**Maximum zone-centre phonon frequency without LO shift and density of crystals that contain indium**

Below are 13 crystals that contain indium with their maximum zone-centre phonon frequency without LO shift and density. All values were calculated in UPET at the PET-OMAD-S level.

| crystal | structure | max. phonon at Γ, no LO shift (cm⁻¹) | density (g/cm³) |
|---|---|---|---|
| Ca2VInO6 | P4/mmm | 869.4 | 4.608 |
| ScInSe2 | I4/mcm | 317.3 | 5.110 |
| AlInAsP | P3m1 | 378.4 | 4.273 |
| InCuSn2 | P-6m2 | 174.0 | 7.630 |
| LaIn | CsCl type | 101.1 | 7.195 |
| AlGa3In4N8 | Pm | 691.9 | 6.349 |
| Ga2InBi3N6 | P3m1 | 614.2 | 8.286 |
| InAg2IN2 | I-4m2 | 473.8 | 7.849 |
| In6SbAs2P3 | P3m1 | 314.2 | 5.254 |
| Ga2InSbP2 | P3m1 | 346.0 | 4.989 |
| LiInSi | half-Heusler | 285.8 | 4.164 |
| InAuSn | Amm2 | 143.1 | 9.930 |
| GaIn3Se4 | I422 | 231.8 | 5.981 |

Sorting by density does not put the maximum zone-centre phonon frequency without LO shift in any recognisable order. Ca2VInO6 has the highest maximum zone-centre phonon frequency without LO shift, at 869.4 cm⁻¹. LaIn has the lowest, at 101.1 cm⁻¹. Taking only the 3 crystals that contain nitrogen gives a mean maximum zone-centre phonon frequency without LO shift of 593.3 cm⁻¹. All other entries give 316.1 cm⁻¹.